**Calculated density, bulk modulus and longitudinal speed of sound for crystals that contain indium**

Below are 12 crystals that contain indium with their density, bulk modulus and longitudinal speed of sound. Each value was calculated in tblite 0.8.0 with GFN1-xTB.

| crystal | density (g/cm³) | bulk modulus (GPa) | longitudinal speed of sound (km/s) |
|---|---|---|---|
| In3As2P (Imm2) | 5.284 | 57.52 | 3.90 |
| InP (R-3m) | 4.375 | 50.45 | 4.20 |
| AlGaInP3 (P3m1) | 3.633 | 70.40 | 5.56 |
| Al2In3P5 (I-4m2) | 3.769 | 69.90 | 5.33 |
| In6P5N (P31m) | 4.760 | 66.67 | 4.58 |
| Al2InAs2P (I-4m2) | 4.159 | 64.75 | 4.59 |
| Al5Ga2InAs6P2 (Pm) | 4.170 | 65.02 | 4.97 |
| Ga2InP3 (Imm2) | 4.108 | 71.62 | 5.38 |
| AlGa2In3P6 (Cm) | 4.026 | 70.24 | 5.29 |
| AlGa2In2P5 (C2) | 3.897 | 71.95 | 5.44 |
| AlInP2 (I-42d) | 3.562 | 69.80 | 5.58 |
| AlIn5P6 (P-4m2) | 4.255 | 69.07 | 4.96 |

Among these crystals, the density of In3As2P is highest, at 5.284 g/cm³. The density of AlInP2 is lowest, at 3.562 g/cm³. Sorting by density roughly reverses the order by longitudinal speed of sound. Crystals with a higher density mostly have a lower longitudinal speed of sound. The trend does not hold for In6P5N and InP. Density: 4.760 g/cm³ for In6P5N, 4.375 g/cm³ for InP. Longitudinal speed of sound: 4.58 km/s for In6P5N, 4.20 km/s for InP. So In6P5N has the higher density, but its longitudinal speed of sound is higher. The 8 crystals that contain aluminium have a mean density of 3.934 g/cm³. The others have a mean of 4.632 g/cm³.